## Films with (100) faces that contain carbon: electron affinity, ionisation energy and band gap

The numbers below are calculated, not measured: electron affinity, ionisation energy and band gap for 6 films with (100) faces that contain carbon, obtained with r2SCAN in VASP. Before these calculations, the structures had been relaxed with a different method, PBE.

| crystal | crystal structure | film | electron affinity (eV) | ionisation energy (eV) | band gap (eV) |
|---|---|---|---|---|---|
| SnCO4(100) | I-4 | 9.7 Å | 6.226 | 8.764 | 2.54 |
| Si2C(100) | Imm2 | 9.7 Å | 4.899 | 5.563 | 0.66 |
| Si3GeC2(100) | Imm2 | 6.5 Å | 4.784 | 5.284 | 0.50 |
| Al2CO(100) | Ima2 | 7.9 Å | 4.351 | 5.010 | 0.66 |
| Si2GeSnC2(100) | I-4m2 | 3.5 Å | 3.650 | 3.928 | 0.28 |
| Si2CN4(100) | Aea2 | 13.8 Å | 2.613 | 6.840 | 4.23 |

Of all the entries, Si2GeSnC2(100) has the smallest band gap (0.28 eV), while Si2CN4(100) has the largest (4.23 eV). On the whole, band gap and ionisation energy rise together here. Where the band gap is larger, the ionisation energy is usually higher as well. Compare Al2CO(100) with Si3GeC2(100). Although Al2CO(100) has the larger band gap, 0.66 eV against 0.50 eV, its ionisation energy of 5.010 eV is lower than that of Si3GeC2(100), 5.284 eV.